Point defects in crystals that contain bromine and their calculated gap between filled and empty levels and change in volume per atom

The gap between filled and empty levels and change in volume per atom of the 13 point defects in crystals that contain bromine in the following table are calculated values, obtained with PBE+D3(BJ) as implemented in VASP.

| crystal | crystal structure | defect | gap between filled and empty levels (eV) | change in volume (%) |
|---|---|---|---|---|
| BeBr2 | Ibam | Sb-doped, cell of 30 atoms | 0.9 | 8.620 |
| NiBr2 | R-3m | 8.33% In | 0.0 | 1.791 |
| AuBr | P4_2/ncm | 6.25% Cd, +1.2% biaxial strain in the (001) plane | 0.0 | 1.538 |
| Cu2BrCl | P4_2cm | Ag-doped, cell of 32 atoms | 2.0 | 1.355 |
| Al2Se2BrCl | Pmm2 | 6.25% Sb, −1.2% biaxial strain in the (001) plane | 0.0 | 1.000 |
| SnPb2I4Br2 | P3m1 | Cl-doped, cell of 36 atoms | 2.1 | -0.463 |
| SbBr3 | R-3 | Sn-doped, cell of 32 atoms | 0.2 | -0.502 |
| BiBr3 | P-31m | 8.33% Te | 0.6 | -0.573 |
| BiSbSe2Br2 | P2_1/m | As-doped, cell of 24 atoms | 0.0 | -0.808 |
| Ti2BrN2Cl | R3m | S-doped, cell of 24 atoms | 0.0 | -1.010 |
| In2PBr | Pmn2_1 | Cl-doped, cell of 32 atoms | 0.3 | -1.287 |
| Mg2IBr3 | P3m1 | 11.1% S | 0.0 | -1.345 |
| TiBr4 | C2/c | 12.5% S | 0.1 | -2.207 |

No consistent pattern links the change in volume per atom to the gap between filled and empty levels among the crystals listed.